## Calculated volume per atom and density of crystals with the fcc structure

VASP 6.6.1 calculations with revPBE+D4 supplied the volume per atom and density of the 10 crystals with the fcc structure tabulated below.

| crystal | volume per atom (Å³) | density (g/cm³) |
|---|---|---|
| Rh | 13.4 | 12.7 |
| Au | 17.2 | 19.1 |
| Nb | 18.4 | 8.4 |
| Al | 15.6 | 2.9 |
| Cu | 11.3 | 9.4 |
| Ti | 17.2 | 4.6 |
| Ag | 16.8 | 10.7 |
| Hf | 22.4 | 13.2 |
| W | 16.1 | 18.9 |
| Sb | 25.6 | 7.9 |

No clear relation between volume per atom and density appears in this table. Density is the mean atomic mass divided by the volume per atom. With the mass in u and the volume in Å³, multiplying by 1.6605 gives g/cm³. The volume per atom ranges from 11.3 Å³ for Cu to 25.6 Å³ for Sb.